# Computed mean nearest-neighbour distance and surface energy for a set of films that contain tantalum

The 11 films that contain tantalum below are listed with their mean nearest-neighbour distance and surface energy, computed by MACE-MPA-0 in MACE.

| crystal | crystal structure | film | mean nearest-neighbour distance (Å) | surface energy (J/m²) |
|---|---|---|---|---|
| TaW(010) | Imma | 6.8 Å | 2.745 | 2.9 |
| TaMo5(010) | Cmmm | 6.7 Å | 2.732 | 2.9 |
| TaNi2(110) | I4/mmm | 9.0 Å | 2.536 | 2.0 |
| Ta2Be(101) | I4/mcm | 7.5 Å | 2.470 | 2.4 |
| ZrTaC2(10-10) | R-3m | 3.7 Å | 2.152 | 2.8 |
| TiTaC2(110) | P4/mmm | 6.6 Å | 2.144 | 2.1 |
| Ta2Nb2CN3(010) | C2/m | 4.5 Å | 2.074 | 2.4 |
| Ta2N(110) | I4_1/amd | 7.7 Å | 2.067 | 2.3 |
| ScTaO4(110) | P2/c | 3.7 Å | 1.958 | 1.0 |
| Li2TaSbO6(11-20) | R-3 | 10.4 Å | 1.951 | 1.1 |
| LiTaO3(11-20) | R3c | 10.3 Å | 1.908 | 1.2 |

A larger mean nearest-neighbour distance mostly goes with a higher surface energy in these crystals. A deviation: TaNi2(110) has mean nearest-neighbour distance 2.536 Å and surface energy 2.0 J/m², while Ta2Nb2CN3(010) has mean nearest-neighbour distance 2.074 Å and surface energy 2.4 J/m². Although the mean nearest-neighbour distance of TaNi2(110) is larger, its surface energy is lower. Another exception concerns ScTaO4(110) and LiTaO3(11-20). Although ScTaO4(110) has a larger mean nearest-neighbour distance than LiTaO3(11-20) (1.958 Å against 1.908 Å), its surface energy is lower: 1.0 J/m² against 1.2 J/m². TaW(010) has the largest mean nearest-neighbour distance in the table, 2.745 Å. The smallest is that of LiTaO3(11-20), 1.908 Å.